## Calculated formation energy, mean nearest-neighbour distance and density for crystals that contain tellurium

The values of formation energy, mean nearest-neighbour distance and density shown here for 7 crystals that contain tellurium were obtained from calculations with HSE06, run in the unnamed code.

| crystal | structure | formation energy (eV/atom) | mean nearest-neighbour distance (Å) | density (g/cm³) |
|---|---|---|---|---|
| SnPb3Te4 | Pm-3m | −0.41 | 3.2395 | 7.64 |
| Sn3PbTe4 | Pm-3m | −0.31 | 3.1990 | 6.81 |
| Pb6Te3SeS2 | Pmmm | −0.45 | 3.1326 | 7.81 |
| Pb2TeSe | C2/m | −0.52 | 3.1026 | 8.06 |
| SnPb4TeSe4 | R3m | −0.53 | 3.0800 | 7.72 |
| ZnBeTeSe | I-4m2 | −0.67 | 2.3778 | 5.13 |
| ZnBeTeSe | Ima2 | −0.67 | 2.3732 | 5.13 |

Crystals with a larger mean nearest-neighbour distance tend to have a higher formation energy as well, though not in every case. A departure from this pattern is seen for SnPb3Te4 and Sn3PbTe4. Their mean nearest-neighbour distances are 3.2395 Å and 3.1990 Å, so SnPb3Te4 has the larger mean nearest-neighbour distance, but the formation energies are −0.41 eV/atom and −0.31 eV/atom, so the formation energy of SnPb3Te4 is lower. The 3 crystals that contain tin have a mean formation energy of −0.42 eV/atom, compared with −0.58 eV/atom for the others.